### Computed volume per atom, band gap and refractive index of crystals that contain nitrogen

I calculated the volume per atom, band gap and refractive index of 6 crystals that contain nitrogen with PBE in the unnamed plane-wave code, and the results are in the table below.

| crystal | volume per atom (Å³) | band gap (eV) | long-wavelength refractive index |
|---|---|---|---|
| Si2GeN4 (P2_1/m) | 11.3 | 3.5 | 2.14 |
| AlN (zinc blende) | 10.7 | 3.3 | 2.15 |
| Sc3GaB2N6 (Cm) | 10.8 | 2.4 | 2.66 |
| AlGa2N3 (P6_3mc) | 11.4 | 2.3 | 2.33 |
| Ga3AlN4 (Cm) | 11.5 | 2.2 | 2.36 |
| Sc2InN3 (Immm) | 12.0 | 1.2 | 3.09 |

There is a general tendency for the band gap to fall as the volume per atom rises, though not in every case. Compare Si2GeN4 and AlN: the volume per atom is larger for Si2GeN4 (11.3 Å³, against 10.7 Å³), but the band gap is larger (3.5 eV, against 3.3 eV). Si2GeN4 has the largest band gap in the table, 3.5 eV, and Sc2InN3 the smallest, 1.2 eV.